This entry collects 15 films that contain vanadium. For each one I list the density of states near the Fermi level, work function and surface energy, calculated in GPAW at the PBEsol level.

| crystal | crystal structure | film | DOS within 0.2 eV of the Fermi level (states/eV per atom) | work function (eV) | surface energy (J/m²) |
|---|---|---|---|---|---|
| VRuO4(010) | P2_1/c | 4.8 Å | 0.72 | 5.56 | 1.075 |
| VNi2(110) | Immm | 10.2 Å | 0.93 | 4.99 | 2.571 |
| VCoSi(100) | Pnma | 8.9 Å | 0.81 | 4.89 | 3.453 |
| V2FeRu(110) | P4/mmm | 8.3 Å | 1.11 | 4.74 | 2.706 |
| VMo3(010) | Cmmm | 4.4 Å | 1.12 | 4.58 | 3.046 |
| V2SbTeS(010) | P2_1/m | 9.9 Å | 0.69 | 4.54 | 1.079 |
| VGe2(0001) | P6_222 | 4.4 Å | 0.94 | 4.37 | 1.686 |
| VGeSn(010) | Fdd2 | 9.0 Å | 0.95 | 4.34 | 1.157 |
| TiVSi2Ge2(100) | C2 | 6.2 Å | 0.70 | 4.32 | 1.849 |
| VWMoSi6(100) | Fmm2 | 9.0 Å | 0.71 | 4.31 | 2.412 |
| KVSe2(001) | C2/c | 10.4 Å | 0.86 | 3.88 | 0.763 |
| Ti5VC6(010) | C2/m | 13.6 Å | 0.31 | 3.72 | 3.834 |
| V2N(110) | I4_1/amd | 5.6 Å | 1.06 | 3.67 | 3.073 |
| NbVN2(11-20) | P3m1 | 4.6 Å | 0.51 | 3.66 | 1.543 |
| ZrVWC2(11-20) | R3m | 9.3 Å | 0.67 | 3.55 | 3.155 |

The surface energy of Ti5VC6(010), 3.834 J/m², is the highest surface energy here, while that of KVSe2(001), 0.763 J/m², is the lowest surface energy. I checked whether the surface energy tracks the work function, and in this set it does not in any clear way. Similar work function, different surface energy: VMo3(010) has 4.58 eV and 3.046 J/m², V2SbTeS(010) has 4.54 eV and 1.079 J/m².